Computed density of states near the Fermi level and change in volume per atom across tantalum-doped crystals that contain carbon

Calculated values of density of states near the Fermi level and change in volume per atom are given for 11 tantalum-doped crystals that contain carbon. The calculations used PBE in VASP.

| crystal | crystal structure | defect | DOS within 0.4 eV of the Fermi level (states/eV per atom) | change in volume (%) |
|---|---|---|---|---|
| ZrHf2BC2 | P3m1 | Ta-doped, cell of 24 atoms | 0.245 | -1.59 |
| ZrHf2C3 | P-3m1 | Ta-doped, cell of 24 atoms | 0.166 | -1.43 |
| Hf2Al4C5 | R-3m | Ta-doped, cell of 33 atoms | 0.144 | -0.91 |
| Zr3HfCN3 | R3m | Ta-doped, cell of 32 atoms | 0.305 | -0.91 |
| ZrHf3C4 | R-3m | Ta-doped, cell of 32 atoms | 0.158 | -0.82 |
| Hf4CN3 | Pm-3m | Ta-doped, cell of 32 atoms | 0.286 | -0.62 |
| Nb2C | CdI2 type | Ta-doped, cell of 27 atoms | 0.488 | -0.06 |
| NbW2CN2 | P3m1 | Ta-doped, cell of 24 atoms | 0.293 | 0.02 |
| Nb5C2N3 | Cm | Ta-doped, cell of 30 atoms | 0.451 | 0.02 |
| TiNb3Mo2C3 | P3m1 | Ta-doped, cell of 36 atoms | 0.502 | 0.31 |
| V2CN | P4/mmm | Ta-doped, cell of 32 atoms | 0.681 | 2.00 |

The highest density of states near the Fermi level belongs to Ta-doped V2CN and the lowest density of states near the Fermi level to Ta-doped Hf2Al4C5. Where the density of states near the Fermi level is higher, the change in volume per atom is mostly larger too. For Ta-doped ZrHf2BC2 and Ta-doped Hf2Al4C5 the order is different: Ta-doped ZrHf2BC2 has the higher density of states near the Fermi level (0.245 states/eV per atom versus 0.144 states/eV per atom), while its change in volume per atom (-1.59 %) is smaller than that of Ta-doped Hf2Al4C5 (-0.91 %).